Crystals that contain gallium: mean nearest-neighbour distance, band gap and density

This table gives calculated values of mean nearest-neighbour distance, band gap and density for 8 crystals that contain gallium. The calculations were done with PBE+D3 in VASP 6.6.1. The mean atomic mass in the table is not a result of the calculations. It follows directly from the chemical formula.

```
crystal   structure  mean nearest-neighbour distance (Å)  band gap (eV)  mean atomic mass (u)  density (g/cm³)
GaS        P6_3/mmc                                2.347          1.589                  50.9             3.85
Ga4AsP3        Amm2                                2.379          1.226                  55.8             4.39
GaAl3As4      P-43m                                2.467          1.077                  56.3             4.03
GaSe       P6_3/mmc                                2.464          0.755                  74.3             4.91
GaAs       wurtzite                                2.468          0.313                  72.3             5.17
Ga2AsN         P3m1                                2.105          0.000                  57.1             5.58
Ga3Te4        Fd-3m                                2.733          0.000                 102.8             5.88
GaAs      NiAs type                                2.683          0.000                  72.3             6.22
```

The band gap and the density tend to move in opposite directions in this table, although not without exception. Compare Ga4AsP3 with GaAl3As4. Although Ga4AsP3 has the larger band gap of the two (1.226 eV and 1.077 eV), its density of 4.39 g/cm³ is higher than the 4.03 g/cm³ of GaAl3As4.